## Computed values of band gaps: crystals of two elements

The table lists band gaps for 19 crystals of two elements, calculated with LDA in GPAW. The calculations used structures previously relaxed with r2SCAN+rVV10. The mean atomic mass derives from the composition alone and was not part of the calculations.

| crystal | structure | mean atomic mass (u) | band gap (eV) |
|---|---|---|---|
| MoTe2 | P6_3mc | 117 | 0.85 |
| BP | P6_3/mmc | 21 | 0.72 |
| Se2C | Cmce | 57 | 1.76 |
| CrCl3 | R-3 | 40 | 1.37 |
| MoTe2 | P-6m2 | 117 | 0.84 |
| Te2C | Pa-3 | 89 | 1.33 |
| MoS2 | P6_3mc | 53 | 0.00 |
| InS | R-3m | 73 | 0.56 |
| WS2 | P6_3/mmc | 83 | 0.96 |
| Ge3C | Imm2 | 57 | 0.00 |
| MoSe3 | Cmcm | 83 | 0.00 |
| ZrS2 | R-3m | 52 | 0.82 |
| FeI2 | CdI2 type | 103 | 0.00 |
| GeO | Cmce | 44 | 1.67 |
| TlF | Pbcm | 112 | 2.60 |
| FeCl2 | CdI2 type | 42 | 0.00 |
| SnTe | Cmc2_1 | 123 | 0.25 |
| PdS2 | Pbca | 57 | 0.00 |
| FeBr2 | CdI2 type | 72 | 0.00 |

Between mean atomic mass and band gap there is no evident correlation here. Among the 3 crystals that contain iron, the band gap averages 0.00 eV. The other crystals average 0.86 eV.